Crystals that contain tungsten: calculated Fermi velocity and density

This table holds calculated values, not measured ones: the Fermi velocity and density of 6 crystals that contain tungsten, obtained with PW91 in ABINIT. The mean atomic mass is not a result of the calculations. It follows from the formula.

```
crystal    structure  mean Fermi velocity (×10⁵ m/s)  density (g/cm³)  mean atomic mass (u)
WSiC2            R3m                             3.4              8.3                    59
TiWSi2         P-6m2                             4.3              7.9                    72
TiW        CsCl type                             4.4             12.0                   116
WN       zinc blende                             4.7             12.9                    99
WP           WC type                             6.5             12.1                   107
WN           WC type                             6.9             15.8                    99
```

The Fermi velocity ranges from 3.4 ×10⁵ m/s for WSiC2 to 6.9 ×10⁵ m/s for WN (WC type). Crystals with a higher density mostly have a higher Fermi velocity as well. The tendency does not hold for WSiC2 and TiWSi2. The density of WSiC2 is 8.3 g/cm³ and that of TiWSi2 is 7.9 g/cm³, but the Fermi velocity of WSiC2, 3.4 ×10⁵ m/s, is lower than the 4.3 ×10⁵ m/s of TiWSi2. I find almost the same density for TiW and WP, 12.0 g/cm³ against 12.1 g/cm³, while the Fermi velocity differs clearly: 4.4 ×10⁵ m/s against 6.5 ×10⁵ m/s.